Sheets that contain indium: ionisation energy and electron affinity

For 8 sheets that contain indium, the table gives the ionisation energy and electron affinity that GPAW yields at the PBEsol level.

```
crystal    ionisation energy (eV)  electron affinity (eV)
In2SbBr                     4.620                   3.532
In2Se5                      5.407                   4.223
GaInS2                      6.383                   4.306
InI3                        6.310                   4.473
In2Sb4Te9                   4.895                   4.768
InBr3                       7.271                   4.227
InCl3                       8.133                   4.152
Ga2InSe3                    5.611                   3.841
```

The ionisation energy reaches its maximum for InCl3 (8.133 eV) and its minimum for In2SbBr (4.620 eV). Across the table, the ionisation energy gives no clear guide to the electron affinity.